Formation energy and maximum zone-centre phonon frequency without LO shift for a set of crystals of space group P4/mmm

Calculated with PBEsol in the unnamed plane-wave code, the formation energy and maximum zone-centre phonon frequency without LO shift of 15 crystals of space group P4/mmm are collected in the table below.

```json
[
  {"crystal": "Mg3ZnO4", "formation energy (eV/atom)": -2.4195, "max. phonon at Γ, no LO shift (cm⁻¹)": 597.02},
  {"crystal": "SrSc2ZrO6", "formation energy (eV/atom)": -2.9588, "max. phonon at Γ, no LO shift (cm⁻¹)": 813.51},
  {"crystal": "TiTaAl5Mo", "formation energy (eV/atom)": -0.2559, "max. phonon at Γ, no LO shift (cm⁻¹)": 337.22},
  {"crystal": "Ti2AlPt", "formation energy (eV/atom)": -0.6069, "max. phonon at Γ, no LO shift (cm⁻¹)": 315.70},
  {"crystal": "Ta3In", "formation energy (eV/atom)": 0.0280, "max. phonon at Γ, no LO shift (cm⁻¹)": 183.89},
  {"crystal": "TiAlRu2", "formation energy (eV/atom)": -0.7348, "max. phonon at Γ, no LO shift (cm⁻¹)": 366.51},
  {"crystal": "ZrHf2Pb3O9", "formation energy (eV/atom)": -2.5154, "max. phonon at Γ, no LO shift (cm⁻¹)": 752.24},
  {"crystal": "Ta3Co2Cu", "formation energy (eV/atom)": -0.0467, "max. phonon at Γ, no LO shift (cm⁻¹)": 217.49},
  {"crystal": "Ba2RuSnO6", "formation energy (eV/atom)": -2.0550, "max. phonon at Γ, no LO shift (cm⁻¹)": 723.06},
  {"crystal": "Al4CoNi3", "formation energy (eV/atom)": -0.6494, "max. phonon at Γ, no LO shift (cm⁻¹)": 384.97},
  {"crystal": "TiMo3", "formation energy (eV/atom)": -0.1246, "max. phonon at Γ, no LO shift (cm⁻¹)": 309.32},
  {"crystal": "Sc3AuRu2", "formation energy (eV/atom)": -0.6910, "max. phonon at Γ, no LO shift (cm⁻¹)": 315.71},
  {"crystal": "InAlN2", "formation energy (eV/atom)": -0.3184, "max. phonon at Γ, no LO shift (cm⁻¹)": 626.61},
  {"crystal": "MnAl2Ir", "formation energy (eV/atom)": -0.5713, "max. phonon at Γ, no LO shift (cm⁻¹)": 363.86},
  {"crystal": "PtPbTeSe", "formation energy (eV/atom)": -0.0814, "max. phonon at Γ, no LO shift (cm⁻¹)": 176.94}
]
```

Of all entries, Ta3In has the highest formation energy at 0.0280 eV/atom, while SrSc2ZrO6 has the lowest at -2.9588 eV/atom. Crystals with a higher maximum zone-centre phonon frequency without LO shift mostly have a lower formation energy, though not in every case. Against the tendency, InAlN2 shows a higher maximum zone-centre phonon frequency without LO shift than Sc3AuRu2 (626.61 cm⁻¹ vs. 315.71 cm⁻¹), while its formation energy is higher (-0.3184 eV/atom vs. -0.6910 eV/atom). Another departure from the trend involves TiTaAl5Mo and Ti2AlPt. Although the maximum zone-centre phonon frequency without LO shift of TiTaAl5Mo is higher (337.22 cm⁻¹ versus 315.70 cm⁻¹), its formation energy of -0.2559 eV/atom is higher than the value of -0.6069 eV/atom for Ti2AlPt. For the 4 entries that contain oxygen, the mean formation energy comes to -2.4872 eV/atom. For the rest it is -0.3684 eV/atom.